# Calculated electron affinity and minimum direct gap for films that contain zinc

The 9 films that contain zinc in this table are compared by electron affinity and minimum direct gap. The calculations used RPBE and were run in GPAW. Before these calculations, the structures had been relaxed with a different method, PBE.

| crystal | crystal structure | film | electron affinity (eV) | minimum direct gap (eV) |
|---|---|---|---|---|
| ZnBeSe2(11-20) | P3m1 | 5.8 Å | 2.991 | 2.9 |
| Zn2SeS(11-20) | P3m1 | 3.9 Å | 3.116 | 3.0 |
| ZnS(110) | zinc blende | 5.8 Å | 3.420 | 2.6 |
| ZnSiN2(100) | Pna2_1 | 7.9 Å | 3.426 | 2.0 |
| Zn2CdS3(100) | I-4m2 | 7.9 Å | 3.846 | 2.1 |
| Mg5Zn2O7(110) | – | 10 Å, Zn at the surface | 4.270 | 1.3 |
| ZnCdSe2(11-20) | R3m | 16.8 Å | 4.293 | 1.3 |
| ZnCdO2(11-20) | P3m1 | 6.9 Å | 4.683 | 1.0 |
| ZnSnO3(100) | C2/m | 12.6 Å | 5.302 | 0.7 |

The electron affinity is largest for ZnSnO3(100) (5.302 eV) and smallest for ZnBeSe2(11-20) (2.991 eV). With some exceptions, the crystals with larger minimum direct gaps are those with smaller electron affinities. Zn2SeS(11-20) and ZnBeSe2(11-20) run against this tendency. Although the minimum direct gap of Zn2SeS(11-20) is larger, 3.0 eV as against 2.9 eV, its electron affinity (3.116 eV) is larger than that of ZnBeSe2(11-20) (2.991 eV). Of the crystals in the table, 3 contain oxygen. Their mean electron affinity is 4.752 eV, against 3.515 eV for the remaining crystals.